Poisson's ratio, Debye temperature and mean nearest-neighbour distance in a set of crystals that contain molybdenum

This table reports calculated Poisson's ratio, Debye temperature and mean nearest-neighbour distance for 19 crystals that contain molybdenum. The calculations were made with PBEsol in SIESTA.

\begin{tabular}{lrrrr}
\hline
crystal & structure & Poisson's ratio & elastic Debye temperature (K) & mean nearest-neighbour distance (Å) \\
\hline
MoO3 & Cmcm & 0.2931 & 524.9 & 1.7862 \\
WMoO6 & Amm2 & 0.3126 & 477.3 & 1.8030 \\
MoO3 & P4/nmm & 0.2448 & 595.0 & 1.8116 \\
Re3MoO12 & Im-3m & 0.2794 & 622.7 & 1.8718 \\
VMoC2 & P4/mmm & 0.2482 & 826.6 & 2.1210 \\
TiMoN2 & P-6m2 & 0.2238 & 854.5 & 2.1416 \\
TiNb2MoN4 & P3m1 & 0.2365 & 794.0 & 2.1681 \\
TaMo3C4 & Pm-3m & 0.2757 & 646.7 & 2.1841 \\
HfMoN2 & P-6m2 & 0.2436 & 609.5 & 2.1950 \\
HfMoN2 & P-3m1 & 0.2316 & 627.0 & 2.2106 \\
ZrMoN2 & P4/mmm & 0.3201 & 585.0 & 2.2160 \\
Hf3MoC4 & Pm-3m & 0.2088 & 590.4 & 2.2671 \\
VMo & CsCl type & 0.3616 & 405.7 & 2.6361 \\
AlOs2Mo & Heusler & 0.3229 & 395.8 & 2.6447 \\
HfCrMo2 & P2/m & 0.3443 & 345.9 & 2.6537 \\
TaMo & Cmmm & 0.3453 & 325.8 & 2.7348 \\
NbMo & Cmmm & 0.3379 & 393.9 & 2.7583 \\
NbMo & CsCl type & 0.3338 & 399.6 & 2.7723 \\
AgMo3 & Cu3Au type & 0.3306 & 397.9 & 2.7943 \\
\hline
\end{tabular}

As a tendency, the Debye temperature and the Poisson's ratio run in opposite directions: the crystals whose Debye temperature is higher mostly have a Poisson's ratio that is lower. Compared with Hf3MoC4, VMoC2 has a higher Debye temperature, 826.6 K against 590.4 K. Its Poisson's ratio, however, is higher: 0.2482 for VMoC2 and 0.2088 for Hf3MoC4. Among these crystals, the Poisson's ratio reaches its maximum of 0.3616 for VMo and its minimum of 0.2088 for Hf3MoC4. Averaged over the 3 crystals that contain carbon, the Poisson's ratio is 0.2442. For the rest of the table, the mean is 0.2976.